A computational survey of density and mean nearest-neighbour distance in crystals that contain silicon

This table collects PET-OMat-S results for the density and mean nearest-neighbour distance of 9 crystals that contain silicon. I performed the calculations with UPET. The mean atomic mass in the table is not a result of the calculations but follows directly from each formula.

```
crystal,density (g/cm³),mean nearest-neighbour distance (Å),mean atomic mass (u)
TiSiS4 (I4_1/amd),2.87,2.1959,34.0
Ti3Si3N8 (R3),3.57,1.7925,24.3
Si3Ge2Sn3C4 (Cm),5.22,2.0672,52.8
Y2AlSi2 (Immm),4.24,2.6903,52.2
Si5Ge8Sn3 (Cm),4.54,2.4655,67.3
NaLaSi4 (Pmmm),3.51,2.6182,45.7
CoIr2Si6 (P-3m1),7.67,2.3807,68.0
LiCuSi2B2 (P-3m1),3.27,2.2175,24.7
TiSiGe (Fdd2),5.42,2.5945,49.5
```

I observe a tendency for the mean atomic mass to increase along with the density, with some exceptions. An exception is found for Ti3Si3N8 and TiSiS4: the density of Ti3Si3N8 is higher (3.57 g/cm³ against 2.87 g/cm³), yet its mean atomic mass is lower (24.3 u against 34.0 u). I find TiSiS4 less dense than Ti3Si3N8 despite its heavier atoms. The reason is the volume per atom, 19.7 Å³ for TiSiS4 against 11.3 Å³ for Ti3Si3N8, since density is the mean atomic mass divided by that volume. I find a similar density for Ti3Si3N8 and NaLaSi4, 3.57 g/cm³ against 3.51 g/cm³, while the mean atomic mass separates them clearly, 24.3 u against 45.7 u. In terms of density, CoIr2Si6 (7.67 g/cm³) and TiSiS4 (2.87 g/cm³) mark the two ends of the set.